The table covers 6 crystals that contain rhodium. Their density and volume per atom were obtained from calculations with revPBE in VASP 6.6.1. No calculation is involved in the mean atomic mass. It is fixed by the formula.

```
crystal    structure  density (g/cm³)  mean atomic mass (u)  volume per atom (Å³)
RhO2        fluorite              7.4                 44.97                  10.0
RhH      zinc blende              9.6                 51.96                   9.0
CeRh3B2       P6/mmm              9.6                 78.41                  13.6
LaRhGe3         I4mm              7.4                 91.94                  20.6
NbRh          P4/mmm             10.2                 97.91                  16.0
AgRh         WC type             10.9                105.39                  16.1
```

LaRhGe3 has the largest volume per atom in the table (20.6 Å³), and RhH has the smallest volume per atom (9.0 Å³). Where the volume per atom is larger, the mean atomic mass is usually higher too. The trend does not hold for RhO2 compared with RhH. With a volume per atom of 10.0 Å³ against 9.0 Å³, RhO2 still has the lower mean atomic mass, 44.97 u against 51.96 u. With revPBE, calculated volumes usually exceed measured ones a little. Densities are correspondingly a little low.